The table below lists the change in volume per atom and distance to the site's neighbours of 10 point defects in crystals that contain molybdenum, calculated with PET-MAD-S 1.6+D3(BJ) in UPET.

```
crystal      crystal structure                      defect  change in volume (%)  mean distance to neighbours (Å)
MoS2                  P6_3/mmc                       25% I                  9.53                           2.7768
WMoTe2S2                  P3m1  Se-doped, cell of 24 atoms                  1.19                           2.5465
Mo4Se7S                   P3m1  Te-doped, cell of 36 atoms                  0.99                           2.7023
Mo4Se3S5                  P3m1                       5% As                  0.35                           2.5532
Mo4Te3Se2S3                 Cm   I-doped, cell of 24 atoms                  0.29                           2.7719
MoTeSe                   P-6m2  Bi-doped, cell of 24 atoms                  0.27                           2.8569
WMoS4                    P-3m1   P-doped, cell of 48 atoms                  0.05                           2.4232
WMoSe2S2                    Pm                       25% P                 -0.10                           2.4091
Mo4Te3Se5                 P3m1  As-doped, cell of 36 atoms                 -0.33                           2.5272
WMo3Se5S3                 P3m1                     11.1% N                 -0.81                           2.0307
```

The distance to the site's neighbours ranges from 2.0307 Å for WMo3Se5S3 with 11.1% N to 2.8569 Å for Bi-doped MoTeSe. As a rule, the crystals whose change in volume per atom is larger are also those whose distance to the site's neighbours is larger. The tendency is not without exceptions. Not every pair follows the trend, however. Se-doped WMoTe2S2 has a larger change in volume per atom than Bi-doped MoTeSe, with 1.19 % compared with 0.27 %, but its distance to the site's neighbours of 2.5465 Å is smaller than the 2.8569 Å of Bi-doped MoTeSe.